Computed volume per atom and density of states near the Fermi level of selected crystals that contain iridium

Calculations were carried out with VASP at the LDA level for 11 crystals that contain iridium. The volume per atom and density of states near the Fermi level obtained are listed below. The column for the mean atomic mass is given by the formula and does not depend on the calculations.

| crystal | mean atomic mass (u) | volume per atom (Å³) | DOS within 0.2 eV of the Fermi level (states/eV per atom) |
|---|---|---|---|
| ZrHgIr4 (F-43m) | 177 | 16.4 | 0.9 |
| ZrGaIr4 (F-43m) | 155 | 16.0 | 1.0 |
| Zr2Ir (I4/mcm) | 125 | 19.3 | 1.2 |
| IrSi (CsCl type) | 110 | 13.1 | 1.1 |
| LaIrGe3 (I4mm) | 110 | 19.4 | 0.3 |
| AlIr (R-3m) | 110 | 13.8 | 0.5 |
| Ti3Ir3Si2Ge (P-62m) | 94 | 14.4 | 0.7 |
| Al2RhIr (P3m1) | 87 | 14.1 | 0.7 |
| Co4Ni2Ir (Cm) | 78 | 10.7 | 1.4 |
| NiIrSi2 (P4mm) | 77 | 12.4 | 0.4 |
| Al2CoIr (Heusler) | 76 | 12.2 | 0.4 |

The volume per atom ranges from 10.7 Å³ for Co4Ni2Ir to 19.4 Å³ for LaIrGe3. Crystals with a higher mean atomic mass tend to have a larger volume per atom as well.

Not every pair fits. For ZrGaIr4 the mean atomic mass is 155 u and the volume per atom is 16.0 Å³. For LaIrGe3 they are 110 u and 19.4 Å³. The volume per atom of ZrGaIr4 is smaller, although its mean atomic mass is higher. For the 3 entries that contain zirconium, the volume per atom averages 17.2 Å³. The remaining entries average 13.8 Å³.

Slightly too small volumes, and hence slightly too high densities, are usually obtained with LDA.